## Films that contain sulfur: band gap and electron affinity

We calculated band gap and electron affinity for 13 films that contain sulfur with r2SCAN+rVV10, running VASP 6.6.1. The values follow. The crystal structures were relaxed beforehand with PBEsol.

| crystal | crystal structure | film | band gap (eV) | electron affinity (eV) |
|---|---|---|---|---|
| MgZn2S3(11-20) | R3m | 7.7 Å | 3.403 | 3.10 |
| Mg4CdS5(100) | I-4m2 | 6.0 Å | 3.084 | 3.15 |
| Li2Ga2S3O(11-20) | – | 8 Å, O at the surface | 2.709 | 3.32 |
| LiGaS2(11-20) | – | 8 Å, S at the surface | 2.568 | 3.80 |
| KBiS2(11-20) | R-3m | 12.3 Å | 2.121 | 2.50 |
| BaSnS2(010) | – | 12 Å, Ba at the surface | 2.107 | 1.78 |
| MgZn4S5(100) | I-4 | 17.1 Å | 2.066 | 4.21 |
| Sc2S3(010) | C2/m | 5.5 Å | 1.813 | 3.71 |
| Pb4Se3S(110) | P4/mmm | 6.0 Å | 1.641 | 2.85 |
| Ge2SnSe2S(11-20) | P3m1 | 4.0 Å | 1.294 | 3.79 |
| Sc2CS(11-20) | P3m1 | 5.6 Å | 1.266 | 2.34 |
| PbSnS2(100) | C2/m | 20.6 Å | 0.601 | 3.70 |
| Pb4TeSe2S(100) | I4/mmm | 9.2 Å | 0.561 | 3.70 |

Across these crystals, electron affinity and band gap appear unrelated. Electron affinity ranges from 1.78 eV for BaSnS2(010) to 4.21 eV for MgZn4S5(100).